# Calculated Young's modulus and elastic constant C11 of crystals that contain zinc

Listed below are 16 crystals that contain zinc with their Young's modulus and elastic constant C11, as obtained from r2SCAN calculations in the unnamed plane-wave code.

| crystal | structure | Young's modulus (GPa) | C11 (GPa) |
|---|---|---|---|
| ZrZn2 | cubic Laves | 150.52 | 191.8 |
| Zn4SeS3 | P3m1 | 87.54 | 121.5 |
| LiZn2Rh | Heusler | 106.81 | 133.2 |
| Mg2Zn2SeS3 | P3m1 | 67.93 | 102.4 |
| ZnAlSeN | R3m | 147.93 | 205.7 |
| Sc2ZnO4 | spinel | 206.69 | 247.1 |
| ZnO | zinc blende | 112.89 | 176.4 |
| HfZn3Ga3 | R-3m | 129.73 | 189.0 |
| La2MnZnO6 | R-3 | 176.91 | 270.6 |
| ZnCu2GeS4 | I-42m | 96.92 | 113.8 |
| ZnSnO3 | R-3 | 131.83 | 311.0 |
| MgZn3C4N8 | R-3m | 89.39 | 157.9 |
| ZnO | P6_3mc | 113.96 | 209.6 |
| LiZn | Fd-3m | 74.87 | 65.5 |
| ZnCd3Te2Se2 | P3m1 | 40.28 | 63.8 |
| ZnCu2GeSe4 | I-42m | 78.74 | 92.9 |

- In general, a higher Young's modulus goes with a higher elastic constant C11 in this table, although the relation does not hold for every pair.
- Against this tendency, the elastic constant C11 of ZrZn2 (191.8 GPa) is lower than that of ZnSnO3 (311.0 GPa), even though the Young's modulus of ZrZn2 (150.52 GPa) is higher than that of ZnSnO3 (131.83 GPa).
- At the upper end of the range of Young's modulus lies Sc2ZnO4 with 206.69 GPa. At the lower end lies ZnCd3Te2Se2 with 40.28 GPa.